# Table of minimum direct gaps for crystals of space group Cmmm that contain oxygen

Minimum direct gaps were calculated for 14 crystals of space group Cmmm that contain oxygen with r2SCAN in VASP and are collected below. Crystal structures were relaxed with PBEsol before these calculations. Note on mean atomic mass: derived from the formula only.

\begin{tabular}{lrr}
\hline
crystal & mean atomic mass (u) & minimum direct gap (eV) \\
\hline
Ti3SiO8 & 25 & 2.0 \\
MgAs2O6 & 30 & 0.7 \\
VGaO4 & 31 & 0.7 \\
SiSn2CO8 & 34 & 0.7 \\
Zr3SiO8 & 36 & 3.0 \\
YNbO4 & 41 & 2.9 \\
MoTe2O9 & 41 & 2.0 \\
Hf2SiGeO8 & 49 & 2.2 \\
SnTeO4 & 52 & 2.1 \\
Hf3SiO8 & 58 & 3.4 \\
Ta2O5 & 63 & 3.3 \\
ZrTi2Pb3O9 & 64 & 2.5 \\
Ba3HfSn2O9 & 65 & 3.2 \\
Ba2SrHf3O9 & 69 & 4.5 \\
\hline
\end{tabular}

Minimum direct gap along the group: Ti3SiO8 2.0 eV, Zr3SiO8 3.0 eV, Hf3SiO8 3.4 eV. Rising at every step. Where the mean atomic mass is higher, the minimum direct gap is mostly larger too. Exception: SnTeO4 has the higher mean atomic mass (52 u vs 36 u for Zr3SiO8), but its minimum direct gap is smaller (2.1 eV vs 3.0 eV). The 4 crystals that contain hafnium average 3.3 eV in minimum direct gap. The others average 2.0 eV.